We computed formation energy and minimum optical phonon frequency with PET-MAD-S 1.6 in UPET for 10 crystals of space group Cm, and the table gives the results.

```
crystal	formation energy (eV/atom)	min. optical phonon at Γ (cm⁻¹)
AlGaIn2N4	-0.5430	108.7
Sc4AsN3	-1.6465	100.3
Pt6Te5S	-0.3745	70.0
La2Ga3Ir2Sb3	-0.7235	53.7
GaIn5Sb6	-0.2318	37.1
In6Sb3As2P	-0.2751	34.2
AlGa4Sb4N	-0.0957	-103.2
Al3GaSb3N	-0.1747	-118.8
W3Mo5N8	-0.4781	-127.4
Ga2B3Sb2N3	0.0170	-423.5
```

If you compare crystals two at a time, the one with the higher formation energy mostly has the lower minimum optical phonon frequency. The tendency does not hold for GaIn5Sb6 and W3Mo5N8. The formation energy is -0.2318 eV/atom for GaIn5Sb6 and -0.4781 eV/atom for W3Mo5N8, while the minimum optical phonon frequency is 37.1 cm⁻¹ and -127.4 cm⁻¹ respectively, so the minimum optical phonon frequency of GaIn5Sb6 is higher. Among the crystals that contain antimony, 6 in number, the mean formation energy is -0.2473 eV/atom. For the other crystals it is -0.7605 eV/atom. For the formation energy, the extremes are Ga2B3Sb2N3 (0.0170 eV/atom) and Sc4AsN3 (-1.6465 eV/atom). Whenever you see a negative value among the phonon frequencies here, read it as an imaginary frequency. That is the sign that the structure is unstable in this form.